Calculations with LDA in VASP gave band gap, formation energy and lattice parameter a for 10 crystals of space group I4/m that contain oxygen. The table collects the results. No calculation enters the mean atomic mass. It is fixed by the composition.

```
crystal      mean atomic mass (u)  band gap (eV)  formation energy (eV/atom)  a (Å)
Mg2ZrSnS2O4                    39            1.6                      −1.977   5.40
Sr2AgSbO6                      50            0.8                      −2.118   5.39
Sr2RuSnO6                      49            0.0                      −2.366   5.53
Sr2ZrNbS2O4                    49            0.0                      −2.800   5.69
Ca2TaBiO6                      57            2.3                      −2.811   5.71
Ca2TaSbO6                      48            1.4                      −2.822   5.65
Sr2TaBiO6                      66            2.5                      −2.891   5.80
Ba2TaBiO6                      76            2.5                      −2.901   5.96
Ca2TaAlO6                      38            4.0                      −3.505   5.30
Ca2ZrTiO6                      32            2.9                      −3.611   5.43
```

At 5.96 Å, Ba2TaBiO6 has the largest lattice parameter a in the table. At the other end stands Ca2TaAlO6, with 5.30 Å. Crystals with a higher mean atomic mass mostly have a larger lattice parameter a as well. The rule has exceptions.

Compare Sr2AgSbO6 with Ca2TaSbO6. The mean atomic mass of Sr2AgSbO6 is higher: 50 u against 48 u. The lattice parameter a of Sr2AgSbO6 is smaller: 5.39 Å against 5.65 Å. The lattice parameter a rises steadily along Ca2TaBiO6 5.71 Å, Sr2TaBiO6 5.80 Å, Ba2TaBiO6 5.96 Å. In this series one element moves down its group. In the table, 3 crystals contain bismuth. Their mean lattice parameter a is 5.82 Å, against 5.48 Å for the rest. Some crystals in this set exist only on paper. Calculations of this kind cannot tell which ones can be made.